The table below lists the maximum gap near the Fermi level and maximum atomic spin moment of 8 point defects in crystals that contain oxygen, calculated at the WC level with GPAW 26.7.0. The crystal structures used in these calculations had previously been relaxed at the r2SCAN level.

\begin{tabular}{lrrrr}
\hline
crystal & crystal structure & defect & max. gap near the Fermi level (eV) & max. spin moment of an atom (μB) \\
\hline
ZrHfO4 & I4\_1/a & Zr vacancy, cell of 23 atoms & 3.464 & 0.430 \\
LuScTa2O8 & P2 & Ta vacancy (site 1 of 2), cell of 23 atoms & 2.599 & 0.153 \\
ZrO2 & Pca2\_1 & 25\% Cd & 3.146 & 0.328 \\
WO3 & P4/ncc & 8.33\% N & 0.365 & 0.218 \\
CoH4Cl2O2 & C2/m & Fe-doped, cell of 36 atoms & 0.301 & 3.546 \\
HfO2 & I4\_1/amd & Hf vacancy, cell of 29 atoms & 3.770 & 0.398 \\
YInO3 & R32 & In vacancy, cell of 29 atoms & 2.265 & 0.323 \\
Rb3NbO8 & I-42m & P-doped, cell of 24 atoms & 0.937 & 0.257 \\
\hline
\end{tabular}

Within this table, the maximum gap near the Fermi level and the maximum atomic spin moment show no clear relation to each other. The maximum atomic spin moment ranges from 0.153 μB for the Ta vacancy in LuScTa2O8 to 3.546 μB for Fe-doped CoH4Cl2O2.